Calculations with PBE in the unnamed plane-wave code gave the formation energy, mean nearest-neighbour distance and density of the 12 crystals that contain indium listed here.

| crystal | structure | formation energy (eV/atom) | mean nearest-neighbour distance (Å) | density (g/cm³) |
|---|---|---|---|---|
| In2SbAs | I2_12_12_1 | -0.1687 | 2.735 | 5.4 |
| GaInAs2 | P3m1 | -0.2570 | 2.542 | 5.2 |
| YInN2 | I4/mmm | -0.6707 | 2.357 | 6.9 |
| GaInS3 | R3c | -0.5028 | 2.437 | 4.5 |
| InAg6Sn | Pmm2 | 0.0554 | 2.940 | 9.2 |
| AlGaIn2Sb4 | P3m1 | -0.1161 | 2.756 | 5.1 |
| InAuSnO4 | Pmc2_1 | -1.0523 | 2.100 | 8.5 |
| YScInN3 | Amm2 | -1.0187 | 2.186 | 5.2 |
| GaInAsP | Cm | -0.2689 | 2.488 | 4.8 |
| InCuO | Pma2 | -0.4679 | 1.977 | 5.9 |
| ZnIn2SiO6 | P-6m2 | -1.6258 | 1.918 | 5.7 |
| AlIn6 | C2/m | 0.0602 | 3.162 | 6.5 |

A larger mean nearest-neighbour distance generally went together with a higher formation energy. Against this tendency, the formation energy of YInN2 (-0.6707 eV/atom) was lower than that of InCuO (-0.4679 eV/atom), even though its mean nearest-neighbour distance was larger (2.357 Å against 1.977 Å). Of the entries, 3 contain oxygen. Their mean formation energy was -1.0487 eV/atom, compared with -0.3208 eV/atom for the others.